## Results for crystals that contain cadmium: elastic constant C11 and bulk modulus

Here are 10 crystals that contain cadmium. For each one we give the elastic constant C11 and bulk modulus, calculated with PET-OMat-S+D3(BJ) in UPET 0.3.1.

<table>
<tr><th>crystal</th><th>structure</th><th>C11 (GPa)</th><th>bulk modulus (GPa)</th></tr>
<tr><td>Cd2AsI</td><td>R3m</td><td>61</td><td>25.6</td></tr>
<tr><td>ZnCdTe2</td><td>P3m1</td><td>62</td><td>43.0</td></tr>
<tr><td>Cd3HgTe3S</td><td>R3m</td><td>63</td><td>36.0</td></tr>
<tr><td>Cd2TeSe</td><td>R3m</td><td>63</td><td>43.0</td></tr>
<tr><td>Cd4Te2SeS</td><td>R3m</td><td>66</td><td>44.7</td></tr>
<tr><td>Cd5TeSe2S2</td><td>R3m</td><td>69</td><td>49.9</td></tr>
<tr><td>BeCd2Te2Se</td><td>P3m1</td><td>69</td><td>47.7</td></tr>
<tr><td>Cd2Sb2Te5</td><td>P-3m1</td><td>80</td><td>45.4</td></tr>
<tr><td>MgZn2Cd3S6</td><td>P3m1</td><td>89</td><td>62.6</td></tr>
<tr><td>CdO</td><td>zinc blende</td><td>108</td><td>97.5</td></tr>
</table>

- The elastic constant C11 spans a range from 61 GPa for Cd2AsI to 108 GPa for CdO.
- Crystals with a higher elastic constant C11 tend to have a higher bulk modulus as well.
- Take Cd3HgTe3S and ZnCdTe2. The elastic constant C11 of Cd3HgTe3S is higher, 63 GPa against 62 GPa. But its bulk modulus is lower, 36.0 GPa against 43.0 GPa.
- The 7 crystals that contain tellurium have a mean elastic constant C11 of 67 GPa. For the others the mean is 86 GPa.